Overview of ionisation energy and minimum direct gap in films that contain silicon

All 8 films that contain silicon in the table were calculated in Quantum ESPRESSO 7.5 with AM05, and the ionisation energy and minimum direct gap given are the resulting values. The crystal structures were relaxed beforehand with PBEsol.

```
crystal        crystal structure                     film  ionisation energy (eV)  minimum direct gap (eV)
SiO2(100)               P4_12_12                    5.0 Å                     8.5                      5.7
Si3Ge(11-20)                 R3m          3.9 Å, H-capped                     4.9                      2.1
ZnSiN2(11-20)                R3m                    9.2 Å                     5.4                      1.2
TiSiO4(001)                 P2_1                    4.8 Å                     6.2                      1.1
SiGe(110)            zinc blende          9.8 Å, H-capped                     4.4                      1.0
Mg3BeSi2(111)                  –  15 Å, Be at the surface                     4.7                      0.9
Mg2Si(111)                     –  15 Å, Mg at the surface                     3.2                      0.7
CsSi(001)                   Cmcm                    7.8 Å                     2.2                      0.3
```

On the whole, crystals with a larger minimum direct gap also have a higher ionisation energy, though the trend is not strict. One exception is Si3Ge(11-20) against TiSiO4(001): Si3Ge(11-20) has the larger minimum direct gap (2.1 eV against 1.1 eV), yet its ionisation energy is lower, at 4.9 eV compared with 6.2 eV. SiO2(100) has the largest minimum direct gap in the table, at 5.7 eV, while CsSi(001) has the smallest minimum direct gap, at 0.3 eV.